Formation energy, density of states near the Fermi level and minimum optical phonon frequency of crystals of space group I4mm

Using PBEsol as implemented in the unnamed code, we computed the formation energy, density of states near the Fermi level and minimum optical phonon frequency of 12 crystals of space group I4mm, and the table shows them side by side.

| crystal | formation energy (eV/atom) | DOS within 0.2 eV of the Fermi level (states/eV per atom) | min. optical phonon at Γ (cm⁻¹) |
|---|---|---|---|
| ZrHfSiN3 | -1.1968 | 0.13 | -377.63 |
| Al4Bi3Sb | 0.0803 | 0.19 | 46.20 |
| SrAuGe3 | -0.4606 | 0.25 | 69.91 |
| SrAgGe3 | -0.3395 | 0.26 | 72.02 |
| Ga4Bi3Sb | 0.0422 | 0.28 | 45.06 |
| ScIrSi3 | -0.6843 | 0.31 | 96.67 |
| LaIrSi3 | -0.9150 | 0.32 | 115.71 |
| CdIrSi3 | -0.1744 | 0.38 | 100.09 |
| AlNiPt | -0.6394 | 0.44 | 134.32 |
| HfNbVN3 | -1.3738 | 0.54 | 100.86 |
| TaCrN2 | -0.6048 | 0.62 | 145.77 |
| TiAlIr | -0.7262 | 0.85 | 185.70 |

Crystals with a higher density of states near the Fermi level tend to have a higher minimum optical phonon frequency as well. One pair that goes against it is Ga4Bi3Sb and SrAuGe3. Although Ga4Bi3Sb has the higher density of states near the Fermi level, 0.28 states/eV per atom compared with 0.25 states/eV per atom, its minimum optical phonon frequency of 45.06 cm⁻¹ is lower than the 69.91 cm⁻¹ of SrAuGe3. Across the table, minimum optical phonon frequencies run from -377.63 cm⁻¹ for ZrHfSiN3 to 185.70 cm⁻¹ for TiAlIr. Where the table lists a frequency below zero, the frequency is in fact imaginary. The structure in this form is therefore not stable.